The table below gives the linear thermal expansion coefficient at 300 K and formation energy of 8 crystals of three elements, as calculated with PBEsol in VASP.

| crystal | structure | linear thermal expansion at 300 K (×10⁻⁶/K) | formation energy (eV/atom) |
|---|---|---|---|
| CsRbI2 | P4/mmm | 41.7 | -1.6568 |
| KNa3I4 | Pm-3m | 46.1 | -1.4414 |
| LuPd2Sn | Heusler | 16.0 | -0.8911 |
| NbPtSi | Pnma | 7.6 | -0.8743 |
| TiAlCu2 | Heusler | 11.5 | -0.3221 |
| Nb6SnSb | Pm-3 | 7.1 | -0.2858 |
| NiCu2Ag | P4/mmm | 14.0 | 0.1275 |
| GaB2Sb3 | P3m1 | 4.8 | 0.3532 |

At the upper end of the range in formation energy stands GaB2Sb3, with 0.3532 eV/atom. At the lower end stands CsRbI2, with -1.6568 eV/atom. As a rule, the formation energy and the linear thermal expansion coefficient at 300 K move in opposite directions in this table, although individual crystals may depart from this. The tendency does not hold for NiCu2Ag and NbPtSi. With a formation energy of 0.1275 eV/atom, NiCu2Ag lies above NbPtSi at -0.8743 eV/atom, yet the linear thermal expansion coefficient at 300 K of NiCu2Ag is larger, with 14.0 ×10⁻⁶/K against 7.6 ×10⁻⁶/K.